The table lists effective electron mass, effective hole mass and volume per atom for 10 crystals of space group P31m that contain sulfur. All values were calculated with r2SCAN in VASP 6.6.1.

```
crystal	electron mass (mₑ)	hole mass (mₑ)	volume per atom (Å³)
Zn3SiGe2C3S3	0.3	0.52	14.75
ZnBe5Cd3Hg3S12	0.2	0.48	20.12
Zn6TeS5	0.2	0.44	20.90
Zn6Cd6TeSe2S9	0.2	0.37	23.71
Zn6Cd6Te2SeS9	0.2	0.35	24.18
MgCd5S6	0.2	0.50	24.95
Cd12TeSe2S9	0.1	0.38	26.75
Zn6Te5S	0.1	0.29	26.91
Cd12Te2SeS9	0.1	0.34	27.22
Mg5Cd6HgTe6S6	0.2	0.37	29.34
```

29.34 Å³ for Mg5Cd6HgTe6S6 is the largest volume per atom listed. The smallest is 14.75 Å³, for Zn3SiGe2C3S3. The table shows a tendency: a larger volume per atom goes mostly with a smaller effective electron mass.

The tendency does not always hold. For Mg5Cd6HgTe6S6, the volume per atom is larger than for Cd12TeSe2S9 (29.34 Å³ against 26.75 Å³), and still its effective electron mass is larger (0.2 mₑ against 0.1 mₑ). Averaged over the 7 crystals that contain tellurium, the volume per atom comes to 25.57 Å³. Over the others it comes to 19.94 Å³.